## Computed volume per atom and maximum zone-centre phonon frequency without LO shift of selected crystals that contain scandium

Listed below are the calculated volume per atom and maximum zone-centre phonon frequency without LO shift of 10 crystals that contain scandium. The calculations were done with PBE+D3(BJ) in the unnamed code. The mean atomic mass is given for reference. It depends only on the formula and was not computed.

\begin{tabular}{lrrr}
\hline
crystal & mean atomic mass (u) & volume per atom (Å³) & max. phonon at Γ, no LO shift (cm⁻¹) \\
\hline
ScBiTe2Se (R3m) & 117.62 & 28.8 & 236.35 \\
ScSbTeSe2 (R3m) & 90.45 & 26.2 & 254.62 \\
Sc3SbTe3Se3 (Pm) & 87.63 & 26.9 & 266.98 \\
Sc2TeSe (P3m1) & 74.12 & 23.9 & 275.33 \\
Sc2Sb2Te3S3 (C2/m) & 81.24 & 26.0 & 285.57 \\
ScAlTe3 (P3m1) & 90.95 & 30.2 & 306.53 \\
ScCuCl4 (P2/m) & 41.72 & 22.2 & 327.35 \\
ScTaCl8 (P2) & 50.95 & 26.6 & 405.94 \\
Sc2PBrCl2 (P2/m) & 45.28 & 27.3 & 429.39 \\
Sc2H3Br3 (R32) & 41.58 & 15.9 & 1477.97 \\
\hline
\end{tabular}

In most cases, a higher mean atomic mass goes together with a larger volume per atom. A comparison of ScSbTeSe2 with Sc2PBrCl2 runs against this tendency: ScSbTeSe2 has a higher mean atomic mass (90.45 u against 45.28 u), and yet its volume per atom, 26.2 Å³, is smaller than the 27.3 Å³ of Sc2PBrCl2. The mean volume per atom is 27.0 Å³ for the 6 crystals that contain tellurium and 23.0 Å³ for all other entries. ScCuCl4 and Sc2H3Br3 have nearly the same mean atomic mass (41.72 u and 41.58 u), but their volume per atom differs clearly: 22.2 Å³ for ScCuCl4 and 15.9 Å³ for Sc2H3Br3.